**Crystals that contain silicon, minimum optical phonon frequency, maximum zone-centre phonon frequency without LO shift, transverse speed of sound and band gap**

The table lists the minimum optical phonon frequency, maximum zone-centre phonon frequency without LO shift, transverse speed of sound and band gap of 8 crystals that contain silicon, calculated with PBE in VASP 6.6.1.

```
crystal    structure  min. optical phonon at Γ (cm⁻¹)  max. phonon at Γ, no LO shift (cm⁻¹)  transverse speed of sound (km/s)  band gap (eV)
SiO2             R32                            54.45                                1122.5                               3.7            5.6
Si2Sn          I-4m2                            65.59                                 426.9                               3.3            0.3
Si7Sn          P-43m                            96.89                                 470.5                               4.3            0.2
MoSi3C4         P3m1                           115.16                                 817.0                               5.8            0.0
ZrFePdSi2      I-4m2                           130.96                                 506.5                               3.6            0.0
NiRuSi2         P2_1                           133.56                                 424.8                               3.6            0.0
Pd2Si         I4/mmm                           154.62                                 311.0                               2.2            0.0
Si3N4          Fd-3m                           304.59                                 935.9                               7.9            3.3
```

The transverse speed of sound ranges from 2.2 km/s for Pd2Si to 7.9 km/s for Si3N4. Crystals with a higher maximum zone-centre phonon frequency without LO shift mostly have a higher transverse speed of sound as well. SiO2 and MoSi3C4 run against this tendency. SiO2 has the higher maximum zone-centre phonon frequency without LO shift, 1122.5 cm⁻¹ against 817.0 cm⁻¹, but its transverse speed of sound, 3.7 km/s, is lower than the 5.8 km/s of MoSi3C4. PBE tends to give band gaps below the measured ones.